**Computed distance to the site's neighbours and change in volume per atom for point defects in crystals that contain strontium**

The table below gives the distance to the site's neighbours and change in volume per atom for 10 point defects in crystals that contain strontium, all of them calculated with SevenNet-l3i5+D3(BJ) in SevenNet 0.13.0.

```
crystal	crystal structure	defect	mean distance to neighbours (Å)	change in volume (%)
SrTi2PbO6	Pmm2	8.33% N	1.99	-0.3
Sr2ZrTiO6	I4/m	La-doped, cell of 40 atoms	2.81	0.2
SrSiO3	cubic perovskite	Lu-doped, cell of 40 atoms	2.51	-0.7
SrRu2O6	P-31m	F-doped, cell of 27 atoms	2.17	0.8
Ba2SrHf3O9	Cmmm	Cl-doped, cell of 30 atoms	2.52	3.7
SrTiO3	cubic perovskite	C-doped, cell of 40 atoms	1.95	0.6
Sr2LiCoN2	P4_2/mnm	Ca-doped, cell of 24 atoms	2.23	2.5
SrCa4S5	R-3m	As-doped, cell of 30 atoms	2.88	1.2
BaSr3F8	C2/m	11.1% Sc	2.31	-3.7
Sr2HfSnO6	I4/m	Sb-doped, cell of 40 atoms	2.03	0.1
```

Knowing the change in volume per atom of a crystal here gives no clear indication of its distance to the site's neighbours.